**Calculated change in volume per atom and distance to the site's neighbours for point defects in crystals that contain nitrogen**

Below are change in volume per atom and distance to the site's neighbours of 13 point defects in crystals that contain nitrogen. All values were calculated with PBEsol using Quantum ESPRESSO 7.5.

```
crystal    crystal structure                                                             defect  change in volume (%)  mean distance to neighbours (Å)
YSc2N3                  P2/m                                                           16.7% Ge                  12.1                             2.73
ZrTiVN3                 P3m1                                                           16.7% Cl                  10.9                             2.67
WN                   WC type                                                             25% Sb                  10.6                             2.36
Ti4NbN5                 C2/m                                          S-doped, cell of 30 atoms                   3.7                             2.35
Sc5GaN6               P4/mmm                                         Ca-doped, cell of 48 atoms                   1.1                             2.33
Cu3NF3                 Pm-3m                                         Si-doped, cell of 28 atoms                   6.1                             2.30
YScAlN3                 P3m1                                         Pb-doped, cell of 24 atoms                   4.0                             2.28
Hf4NbN5                 R-3m                                                             25% Ta                  -1.8                             2.21
HfTi2N3               I4/mmm                                                             25% Zr                   4.2                             2.21
HfTi3C3N                 R3m                                          W-doped, cell of 32 atoms                  -0.1                             2.17
GaInN2                  P3m1  O-doped, +1% biaxial strain in the (0001) plane, cell of 36 atoms                   0.5                             2.13
AlGa4InN6               P3m1                                                             25% Fe                  -0.6                             1.95
B2PN                    P3m1                                         Si-doped, cell of 36 atoms                  -0.1                             1.93
```

Of all entries, YSc2N3 with 16.7% Ge reaches the largest change in volume per atom (12.1 %), while Hf4NbN5 with 25% Ta has the smallest (-1.8 %). Crystals with a larger change in volume per atom mostly have a larger distance to the site's neighbours as well. The trend breaks for HfTi2N3 with 25% Zr and Ca-doped Sc5GaN6. Although the change in volume per atom of HfTi2N3 with 25% Zr is larger, at 4.2 % against 1.1 %, its distance to the site's neighbours of 2.21 Å is smaller than the 2.33 Å of Ca-doped Sc5GaN6. Mean change in volume per atom: 0.3 % for the 3 entries that contain gallium, 5.0 % for the rest.